## Crystals that contain sulfur: effective hole mass, maximum zone-centre phonon frequency without LO shift and minimum optical phonon frequency

For 15 crystals that contain sulfur, the table gives the effective hole mass, maximum zone-centre phonon frequency without LO shift and minimum optical phonon frequency as calculated with PBE in VASP.

| crystal | structure | hole mass (mₑ) | max. phonon at Γ, no LO shift (cm⁻¹) | min. optical phonon at Γ (cm⁻¹) |
|---|---|---|---|---|
| Cd3HgSe2S2 | Cm | 0.17 | 257 | 25.51 |
| Zn4TeSe2S | I-4 | 0.23 | 269 | 66.23 |
| Cd3SeS2 | P3m1 | 0.31 | 278 | 31.17 |
| ZnCdHg2S4 | Cm | 0.13 | 294 | 23.55 |
| Zn6Te2Se3S | P3m1 | 0.21 | 300 | 20.61 |
| Zn2CdHgS4 | Cm | 0.31 | 309 | 30.86 |
| Zn4SeS3 | R3m | 0.36 | 321 | 52.98 |
| CaZnCdS3 | P3m1 | 0.68 | 328 | 31.40 |
| Tl3AsSe2S | Cm | 0.45 | 328 | 24.19 |
| FeTeS | Pmn2_1 | 0.72 | 334 | 120.52 |
| GaCuS2 | I-42d | 0.33 | 337 | 76.57 |
| MgZn3S4 | Pmm2 | 0.44 | 359 | 73.52 |
| AlCuS2 | I-42d | 0.74 | 422 | 79.40 |
| AsPS4 | I-4 | 0.74 | 485 | 25.62 |
| CsS2O6 | R-3m | 0.82 | 733 | -490.77 |

The effective hole mass and the maximum zone-centre phonon frequency without LO shift follow a common tendency, with a larger effective hole mass generally going with a higher maximum zone-centre phonon frequency without LO shift. The tendency does not hold for CaZnCdS3 and GaCuS2. With an effective hole mass of 0.68 mₑ, CaZnCdS3 exceeds GaCuS2 (0.33 mₑ) in this respect, but its maximum zone-centre phonon frequency without LO shift of 328 cm⁻¹ is lower than that of GaCuS2, which is 337 cm⁻¹. Of all crystals listed, CsS2O6 shows the largest effective hole mass, at 0.82 mₑ, while ZnCdHg2S4 shows the smallest, at 0.13 mₑ. We mark imaginary frequencies with a minus sign in the phonon table. Their presence shows that this form of the structure is not stable.